**Germanium-doped crystals that contain carbon: calculated gap between filled and empty levels and distance to the site's neighbours**

Below are calculated values of the gap between filled and empty levels and distance to the site's neighbours for 7 germanium-doped crystals that contain carbon, obtained with r2SCAN in VASP 6.6.1.

```
crystal	crystal structure	defect	gap between filled and empty levels (eV)	mean distance to neighbours (Å)
Ag2CO3	P2_1/m	Ge-doped, cell of 36 atoms	0.560	1.73
LiBC	P6_3/mmc	Ge-doped, cell of 54 atoms	0.000	1.81
C	–	Ge-doped, sheet, cell of 32 atoms	0.465	1.86
Si5SnC6	Cm	Ge-doped, cell of 24 atoms	1.288	1.97
Al4C3	R-3m	Ge-doped, cell of 28 atoms	0.000	2.14
SiC	wurtzite	Ge-doped, cell of 36 atoms	2.017	2.18
Sc4C3	I-43d	Ge-doped, cell of 28 atoms	0.424	2.51
```

Across this set, knowing the distance to the site's neighbours of a crystal says little about its gap between filled and empty levels.